### Calculated maximum atomic spin moment and gap between filled and empty levels for hydrogen interstitials

Each row is one of 14 hydrogen interstitials. The columns hold the maximum atomic spin moment and gap between filled and empty levels. We calculated them in SIESTA with PBE. The geometry of each crystal was relaxed earlier, using PBEsol.

```
crystal     crystal structure                                                                     defect  max. spin moment of an atom (μB)  gap between filled and empty levels (eV)
RbMnSb                 P4/nmm  H interstitial, −1.5% biaxial strain in the (001) plane, cell of 25 atoms                              4.12                                      0.38
Al2Fe                  I4/mmm                                           H interstitial, cell of 28 atoms                              0.17                                      0.00
YNbO4                    P2/c                                           H interstitial, cell of 25 atoms                              0.48                                      0.02
AlBN2                    P3m1   H interstitial, −1% biaxial strain in the (0001) plane, cell of 37 atoms                              0.28                                      0.57
NaRhO2                   R-3m                                           H interstitial, cell of 29 atoms                              0.56                                      0.60
GaAlN2                 Pmc2_1                                           H interstitial, cell of 33 atoms                              0.33                                      0.81
WO3                 ReO3 type                                           H interstitial, cell of 33 atoms                              0.77                                      0.04
SiO2                   P3_221                                           H interstitial, cell of 28 atoms                              0.53                                      1.04
Al2PbS4                  Cccm                                           H interstitial, cell of 29 atoms                              0.27                                      0.17
AlN                  wurtzite                                           H interstitial, cell of 49 atoms                              0.48                                      1.00
LiHS                     Ama2                                           H interstitial, cell of 49 atoms                              0.52                                      0.00
K2Na3F5                  R-3m                                           H interstitial, cell of 31 atoms                              0.57                                      2.63
MgZnSe2                  P3m1                                           H interstitial, cell of 37 atoms                              0.40                                      0.70
ZrHfTiGeO8                I-4                                           H interstitial, cell of 25 atoms                              0.42                                      0.00
```

The maximum atomic spin moment and the gap between filled and empty levels do not follow each other in any clear way in this set. The largest maximum atomic spin moment belongs to the H interstitial in RbMnSb (4.12 μB). The smallest maximum atomic spin moment belongs to the H interstitial in Al2Fe (0.17 μB). A similar maximum atomic spin moment does not mean a similar gap between filled and empty levels. The H interstitial in NaRhO2 and the H interstitial in K2Na3F5 show this: 0.56 μB and 0.57 μB for the maximum atomic spin moment, but 0.60 eV and 2.63 eV for the gap between filled and empty levels.